Below are 8 single layers that contain chlorine with their electron affinity, ionisation energy and band gap, as calculated in GPAW with PBE0@PBE. We relaxed the structures with PBEsol first and then ran the calculations on them.

\begin{tabular}{lrrr}
\hline
crystal & electron affinity (eV) & ionisation energy (eV) & band gap (eV) \\
\hline
HgCl2 & 4.261 & 8.9 & 4.618 \\
PbCl2 & 3.562 & 8.3 & 4.726 \\
BiCl3 & 3.653 & 8.7 & 5.072 \\
CaHCl & 1.399 & 7.3 & 5.921 \\
CdCl2 & 3.133 & 9.3 & 6.171 \\
InCl3 & 3.386 & 9.6 & 6.186 \\
YCl3 & 2.222 & 9.8 & 7.538 \\
MgCl2 & 1.355 & 9.6 & 8.245 \\
\hline
\end{tabular}

Of all crystals in the table, HgCl2 has the largest electron affinity (4.261 eV) and MgCl2 the smallest electron affinity (1.355 eV). On the whole, the band gap and the electron affinity move in opposite directions: a larger band gap tends to come with a smaller electron affinity. InCl3 and CaHCl go the other way. Although the band gap of InCl3 (6.186 eV) is larger than that of CaHCl (5.921 eV), the electron affinity of InCl3 (3.386 eV) is larger than that of CaHCl (1.399 eV).